## Table of volume per atom, density and formation energy for crystals that contain selenium

The following entries cover 12 crystals that contain selenium. Their volume per atom, density and formation energy are calculated values, obtained with r2SCAN in VASP.

| crystal | structure | volume per atom (Å³) | density (g/cm³) | formation energy (eV/atom) |
|---|---|---|---|---|
| TlAuSe2 | I-4m2 | 25.90 | 8.966 | -0.019 |
| ZrHf3Se8 | P-42m | 23.69 | 7.351 | -1.232 |
| Zn3TeSe2 | P-3m1 | 20.34 | 6.555 | -0.411 |
| GeSn3Se4 | P4/mmm | 25.95 | 5.956 | -0.322 |
| Ga3InHg2Se8 | C2 | 27.14 | 5.929 | -0.594 |
| Ge7TeSe6 | C2/m | 22.83 | 5.765 | -0.112 |
| GeSb2Te2Se2 | Imm2 | 30.09 | 5.750 | -0.088 |
| Zn2SeS | Pmmn | 17.50 | 5.736 | -0.588 |
| Cd5PbSe3S3 | P3m1 | 28.71 | 5.314 | -0.705 |
| MgCu2Se2 | P-4m2 | 19.59 | 5.244 | -0.580 |
| Zn2SeS | P-4m2 | 21.11 | 4.755 | -0.905 |
| TiSeS | Pc | 27.59 | 3.188 | -1.147 |

Sorting the crystals by density leaves the volume per atom without any clear pattern. The relation used throughout is that density equals mean atomic mass divided by volume per atom. For mass in u and volume in Å³, multiplication by 1.6605 yields g/cm³. Splitting the table gives a mean volume per atom of 19.65 Å³ for the 3 crystals that contain zinc and of 25.72 Å³ for all others.